Results for point defects in crystals that contain nitrogen: maximum atomic spin moment and gap between filled and empty levels

The table lists the maximum atomic spin moment and gap between filled and empty levels of 9 point defects in crystals that contain nitrogen, calculated with PBEsol in Quantum ESPRESSO 7.5.

| crystal | crystal structure | defect | max. spin moment of an atom (μB) | gap between filled and empty levels (eV) |
|---|---|---|---|---|
| NaLiAsPN4 | I-4 | Li vacancy, cell of 31 atoms | 0.079 | 0.00 |
| Hf5GeN8 | Pm | 6.25% C | 0.463 | 1.02 |
| Si2GeN4 | Cc | 25% B | 0.131 | 0.00 |
| HfGe5N8 | I-4 | Al-doped, cell of 28 atoms | 0.064 | 0.00 |
| LaBN2 | P-1 | B vacancy (site 1 of 3), cell of 23 atoms | 0.154 | 0.10 |
| Al3GaB2N6 | Cm | N vacancy (site 6 of 6), cell of 35 atoms | 0.102 | 0.00 |
| BN | Cmc2_1 | B interstitial, +1% biaxial strain in the (11-20) plane, cell of 33 atoms | 0.161 | 0.00 |
| Li4NCl | C2/m | Co-doped, −1.5% biaxial strain in the (10-10) plane, cell of 24 atoms | 1.574 | 0.19 |
| Y2GaN3 | P3m1 | C-doped, cell of 24 atoms | 0.431 | 0.00 |

Co-doped Li4NCl has the largest maximum atomic spin moment, 1.574 μB, while Al-doped HfGe5N8 has the smallest, 0.064 μB. The gap between filled and empty levels and the maximum atomic spin moment mostly rise together across the table. Compare the B vacancy in LaBN2 with C-doped Y2GaN3: the gap between filled and empty levels is 0.10 eV against 0.00 eV, while the maximum atomic spin moment is 0.154 μB against 0.431 μB, so the B vacancy in LaBN2 has the smaller maximum atomic spin moment despite the larger gap between filled and empty levels.